For 13 crystals of space group Cmcm, the densities of states near the Fermi level come from calculations with PBE in CP2K. The table collects them. All structures come from an earlier relaxation with PBEsol. The mean atomic mass column is not computed. It is fixed by the chemical formula.

```
crystal  mean atomic mass (u)  DOS within 0.2 eV of the Fermi level (states/eV per atom)
TiSi2                    34.7                                                      0.263
MgAl2Cu                  35.5                                                      0.263
ZrSi2                    49.1                                                      0.215
ZrSi                     59.7                                                      0.274
ScCrGe2                  60.6                                                      0.729
LaMnSi2                  62.5                                                      0.347
YAlGe                    62.8                                                      0.260
SrNiTeO                  72.5                                                      0.340
HfSi2                    78.2                                                      0.220
MgAg2                    80.0                                                      0.311
CaSb2                    94.5                                                      0.282
TaB                      95.9                                                      0.213
Ni2AuSn                 108.3                                                      0.535
```

Across these crystals, the mean atomic mass says little about the density of states near the Fermi level. Down the group, the density of states near the Fermi level changes direction along the way: TiSi2 0.263 states/eV per atom, ZrSi2 0.215 states/eV per atom, HfSi2 0.220 states/eV per atom. The density of states near the Fermi level ranges from 0.213 states/eV per atom for TaB to 0.729 states/eV per atom for ScCrGe2.